# Values of lattice parameter a and density in crystals of space group P-4m2 that contain nitrogen

For 7 crystals of space group P-4m2 that contain nitrogen, the lattice parameter a and density were calculated with r2SCAN+rVV10 in VASP and are given below. The mean atomic mass follows directly from the composition and is not a calculated quantity.

| crystal | a (Å) | mean atomic mass (u) | density (g/cm³) |
|---|---|---|---|
| ScAlN2 | 3.2574 | 25.0 | 3.361 |
| GaAlN2 | 3.1367 | 31.2 | 4.768 |
| B2AsN | 2.9872 | 27.6 | 4.812 |
| Ga2PN | 3.5279 | 46.1 | 4.983 |
| In2PN | 3.8539 | 68.7 | 5.681 |
| Cu2NF | 2.8735 | 40.0 | 5.805 |
| In2AsN | 3.9192 | 79.6 | 6.252 |

Crystals with a higher mean atomic mass tend to have a larger lattice parameter a as well. Compare Cu2NF and ScAlN2: mean atomic mass 40.0 u and 25.0 u, lattice parameter a 2.8735 Å and 3.2574 Å. Despite the higher mean atomic mass, Cu2NF has the smaller lattice parameter a. The lattice parameter a ranges from 2.8735 Å for Cu2NF to 3.9192 Å for In2AsN.